The table lists elastic constant C44 and elastic constant C33 for 17 crystals of space group R-3m, calculated at the PET-OMat-S level with UPET.

| crystal | C44 (GPa) | C33 (GPa) |
|---|---|---|
| Al4Sn | 1.8 | 80 |
| CaAs2C | 2.5 | 65 |
| Mg2SbBr | 3.0 | 53 |
| AlGaAg | 7.8 | 80 |
| CoAuSi4 | 14.3 | 179 |
| ZrSn3Se8 | 18.4 | 64 |
| Sn2TeSe | 36.1 | 51 |
| AgMo | 50.0 | 242 |
| BaHfAs2 | 51.8 | 117 |
| FeCu | 52.1 | 275 |
| Fe6GeAs | 58.0 | 292 |
| Pt4GeSe5 | 58.7 | 114 |
| TaNiSi4 | 85.2 | 281 |
| Y4InN5 | 86.5 | 297 |
| Ni3Ru | 95.1 | 379 |
| Hf2Nb3N5 | 164.6 | 320 |
| TiCr4C5 | 186.4 | 457 |

TiCr4C5 has the highest elastic constant C33 (457 GPa), Sn2TeSe the lowest (51 GPa). Crystals with a higher elastic constant C44 mostly have a higher elastic constant C33 as well.

An exception is Sn2TeSe: its elastic constant C44 is higher than that of Al4Sn (36.1 GPa against 1.8 GPa), yet its elastic constant C33 is lower (51 GPa against 80 GPa). The mean elastic constant C33 is 65 GPa for the 3 crystals that contain tin and 225 GPa for all others.